Transverse speed of sound and Young's modulus of crystals that contain scandium: calculated values

For 6 crystals that contain scandium I computed the transverse speed of sound and Young's modulus with PBEsol in the unnamed plane-wave code. The table gives the results.

```
crystal            transverse speed of sound (km/s)  Young's modulus (GPa)
Y3Sc2InSb6 (P3m1)                             2.150                     74
YScAlGaN4 (Pm)                                2.989                    111
Sc2GeS (R-3m)                                 3.112                    109
ScAlGa2O6 (R3)                                4.268                    247
Sc3InN4 (Pm-3m)                               5.046                    342
Sc5InN6 (C2/m)                                5.310                    354
```

Crystals with a higher transverse speed of sound mostly have a higher Young's modulus as well. Sc2GeS and YScAlGaN4 go against this. Sc2GeS has the higher transverse speed of sound of the two (3.112 km/s against 2.989 km/s), but its Young's modulus of 109 GPa is lower than the 111 GPa of YScAlGaN4. The 3 crystals that contain nitrogen have a mean Young's modulus of 269 GPa, the others one of 143 GPa.